Table of density and volume per atom for crystals of space group Pmn2_1 that contain antimony

This table collects calculated values of density and volume per atom for 9 crystals of space group Pmn2_1 that contain antimony. The calculations used PBE as implemented in GPAW. No calculation enters the mean atomic mass. It is derived from the formula of each crystal.

| crystal | density (g/cm³) | mean atomic mass (u) | volume per atom (Å³) |
|---|---|---|---|
| GaInSb2 | 5.380 | 107.0 | 33.028 |
| In2SbAs | 5.423 | 106.6 | 32.634 |
| AlGaInSb3 | 5.011 | 96.1 | 31.857 |
| InCu2Sb | 7.966 | 90.9 | 18.952 |
| InNi2Sb | 8.600 | 88.5 | 17.086 |
| Ga6BiSbAs4 | 5.489 | 87.4 | 26.439 |
| AlInSbAs | 4.752 | 84.6 | 29.571 |
| Ga2SbAs | 5.191 | 84.0 | 26.879 |
| CoSbS | 6.842 | 70.9 | 17.212 |

The volume per atom and the density broadly run in opposite directions. One exception is GaInSb2. Its volume per atom of 33.028 Å³ exceeds the 29.571 Å³ of AlInSbAs, but its density (5.380 g/cm³) is higher than that of AlInSbAs (4.752 g/cm³).

Density is mean atomic mass over volume per atom. In GaInSb2 the volume per atom is larger than in AlInSbAs. The mean atomic mass of GaInSb2, at 107.0 u, exceeds that of AlInSbAs, at 84.6 u, by a greater factor. Hence GaInSb2 is the denser of the two. The 4 crystals that contain gallium have a mean volume per atom of 29.551 Å³. The others average 23.091 Å³. Among these crystals, GaInSb2 reaches the largest volume per atom. The crystal with the smallest volume per atom is InNi2Sb. PBE usually gives volumes slightly larger than measured. The densities it gives are therefore slightly too low.